### Calculated elastic constant C13 and bulk modulus for crystals that contain carbon

Calculated values of elastic constant C13 and bulk modulus for 13 crystals that contain carbon follow. Method: MACE-MPA-0, program: MACE 0.3.16.

| crystal | structure | C13 (GPa) | bulk modulus (GPa) |
|---|---|---|---|
| WC | WC type | 313 | 496 |
| HfTa2WC4 | R3m | 252 | 361 |
| HfTaNb2C4 | P4/mmm | 154 | 328 |
| TiTaCN | P4/mmm | 132 | 309 |
| TiNb2CN2 | P-3m1 | 219 | 297 |
| Zr3NbC2N2 | R-3m | 192 | 274 |
| TaSi7C8 | R3m | 94 | 206 |
| NbCrAlC | P6_3mc | 119 | 179 |
| TiC | P6_3/mmc | 64 | 177 |
| TaWSiC | R3m | 129 | 167 |
| TiMoSiC | P6_3mc | 114 | 166 |
| PtSi5SnC5 | P3m1 | 87 | 166 |
| Si9Sn2C | P3 | 31 | 61 |

- The bulk modulus ranges from 61 GPa for Si9Sn2C to 496 GPa for WC.
- A higher elastic constant C13 tends to go with a higher bulk modulus in this set.
- The trend breaks for TaWSiC and TaSi7C8. Although the elastic constant C13 of TaWSiC is higher, at 129 GPa against 94 GPa, its bulk modulus of 167 GPa is lower than the 206 GPa of TaSi7C8.
- Another case is TiMoSiC against TiC. The elastic constant C13 is 114 GPa for TiMoSiC and 64 GPa for TiC, so TiMoSiC has the higher elastic constant C13. Its bulk modulus, however, is lower, at 166 GPa compared with 177 GPa for TiC.
- Mean bulk modulus: 153 GPa for the 5 entries that contain silicon, 303 GPa for the rest.